### Mean nearest-neighbour distance, Debye temperature, minimum optical phonon frequency and bulk modulus across a set of crystals of space group C2/m

Below are the mean nearest-neighbour distance, Debye temperature, minimum optical phonon frequency and bulk modulus of 9 crystals of space group C2/m. All values were calculated with PET-OMat-S using UPET 0.3.1.

```
crystal        mean nearest-neighbour distance (Å)  elastic Debye temperature (K)  min. optical phonon at Γ (cm⁻¹)  bulk modulus (GPa)
W6C5                                        2.1627                          491.7                            96.20                 349
Ti3Ta2NbC6                                  2.1941                          680.9                           119.77                 272
ZrTi2CrC4                                   2.1438                          764.0                           108.77                 227
Fe2Co5                                      2.4720                          402.8                           116.28                 175
TaGaO4                                      1.9066                          435.6                            83.73                 173
CoCu3                                       2.4986                          382.8                           120.34                 155
FeCo6Pt7                                    2.6593                          345.5                            59.41                 137
Co2PbAs2H2O10                               1.6230                          384.8                            40.77                  75
Ba3Cu2As4                                   2.7645                          225.4                            61.89                  38
```

At the top end of the Debye temperature column is ZrTi2CrC4 (764.0 K), and at the bottom end is Ba3Cu2As4 (225.4 K). On the whole, the bulk modulus follows the Debye temperature upward, although some crystals may not fit the trend.

A case that breaks the pattern is ZrTi2CrC4 next to W6C5. Its Debye temperature is higher, 764.0 K compared with 491.7 K, and still its bulk modulus is lower, 227 GPa compared with 349 GPa. For the 3 crystals that contain carbon, the Debye temperature comes to 645.5 K on average, against 362.8 K for the remaining ones.